# Computed minimum optical phonon frequency, transverse speed of sound and maximum zone-centre phonon frequency without LO shift for crystals of four elements

The minimum optical phonon frequency, transverse speed of sound and maximum zone-centre phonon frequency without LO shift of 10 crystals of four elements were computed with PET-OMat-S. UPET was used for all runs, and the table shows the results.

| crystal | min. optical phonon at Γ (cm⁻¹) | transverse speed of sound (km/s) | max. phonon at Γ, no LO shift (cm⁻¹) |
|---|---|---|---|
| AlGa2In3P6 (Pm) | 54.4 | 3.0 | 421.2 |
| Al2GaAs2N (P3m1) | 57.5 | 2.8 | 661.8 |
| Co2Pt2SiGe (Pm) | 62.6 | 1.9 | 372.4 |
| Ca6PbBiN2 (Fm-3m) | 67.7 | 2.9 | 369.1 |
| Sr2TaFeO6 (P4/mmm) | 70.9 | 3.8 | 749.0 |
| Co5Ni2SiGe3 (P-6m2) | 71.1 | 2.6 | 382.6 |
| Al3NiPtRh (P4mm) | 74.7 | 2.5 | 349.4 |
| CoCuSnBi (P3m1) | 106.0 | 1.9 | 210.9 |
| Ba2TaRuO6 (Fm-3m) | 118.1 | 3.2 | 738.4 |
| NiSnP2O8 (C2/m) | 123.8 | 3.7 | 1170.1 |

Crystals with a higher maximum zone-centre phonon frequency without LO shift mostly have a higher transverse speed of sound as well. Compare Co5Ni2SiGe3 with Ca6PbBiN2. The maximum zone-centre phonon frequency without LO shift is 382.6 cm⁻¹ for Co5Ni2SiGe3 and 369.1 cm⁻¹ for Ca6PbBiN2. The transverse speed of sound is 2.6 km/s for Co5Ni2SiGe3 and 2.9 km/s for Ca6PbBiN2, so it is lower for the crystal with the higher maximum zone-centre phonon frequency without LO shift.